Crystals of space group P3m1: calculated maximum atomic spin moments

I ran PBE calculations in GPAW for 9 crystals of space group P3m1, and the table gives the resulting maximum atomic spin moments. The mean atomic mass did not need a calculation and simply followed from the chemical formula.

| crystal | mean atomic mass (u) | max. spin moment of an atom (μB) |
|---|---|---|
| YScTi2O6 | 32.6 | 0.81 |
| MgCo7O8 | 35.3 | 2.49 |
| CdCo3O4 | 44.2 | 2.50 |
| MnCdS2 | 57.9 | 4.26 |
| Zr3Mn8Al | 61.7 | 1.22 |
| Fe2Co7Pd | 63.1 | 2.46 |
| MnZnSe2 | 69.6 | 4.25 |
| Ti2TaNbCo8 | 70.1 | 0.84 |
| ZnCoTe2 | 94.9 | 1.66 |

The maximum atomic spin moment did not follow the mean atomic mass in any clear way here. For the 3 crystals that contain manganese, the maximum atomic spin moment averaged 3.24 μB, compared with 1.79 μB for the remaining ones.

MnZnSe2 and Ti2TaNbCo8 had nearly the same mean atomic mass (69.6 u and 70.1 u) but clearly different maximum atomic spin moment: 4.25 μB against 0.84 μB. In terms of maximum atomic spin moment, MnCdS2 was at the top with 4.26 μB and YScTi2O6 at the bottom with 0.81 μB.